## Calculated Fermi velocity and density of states near the Fermi level for crystals that contain calcium

For 8 crystals that contain calcium, the Fermi velocity and density of states near the Fermi level were calculated with PBE+D3(BJ) using GPAW 26.7.0, and the results are given below. All structures used here had been relaxed beforehand with PBEsol. The column for mean atomic mass was derived from the chemical formula, not calculated.

| crystal | structure | mean Fermi velocity (×10⁵ m/s) | DOS within 0.2 eV of the Fermi level (states/eV per atom) | mean atomic mass (u) |
|---|---|---|---|---|
| Ca2AlSb | Amm2 | 3.3 | 0.69 | 57 |
| Ca2InSb | Amm2 | 3.6 | 0.67 | 79 |
| Ca2GaSb | Amm2 | 3.5 | 0.65 | 68 |
| Ca2SnSb | Amm2 | 4.8 | 0.56 | 80 |
| Ca2GaPb | Amm2 | 4.4 | 0.33 | 89 |
| Ca2GaSn | Amm2 | 4.4 | 0.32 | 67 |
| Ca2N | R-3m | 4.6 | 0.30 | 31 |
| Ca2CdSb | Amm2 | 4.8 | 0.29 | 79 |

For Ca2AlSb 3.3 ×10⁵ m/s, Ca2GaSb 3.5 ×10⁵ m/s, Ca2InSb 3.6 ×10⁵ m/s, in which one element moved down its group, the Fermi velocity went up at every step. Crystals with a higher Fermi velocity mostly had a lower density of states near the Fermi level. Ca2SnSb and Ca2GaSn did not follow this tendency. Ca2SnSb had the higher Fermi velocity of the two (4.8 ×10⁵ m/s against 4.4 ×10⁵ m/s), but its density of states near the Fermi level of 0.56 states/eV per atom was higher than the 0.32 states/eV per atom of Ca2GaSn.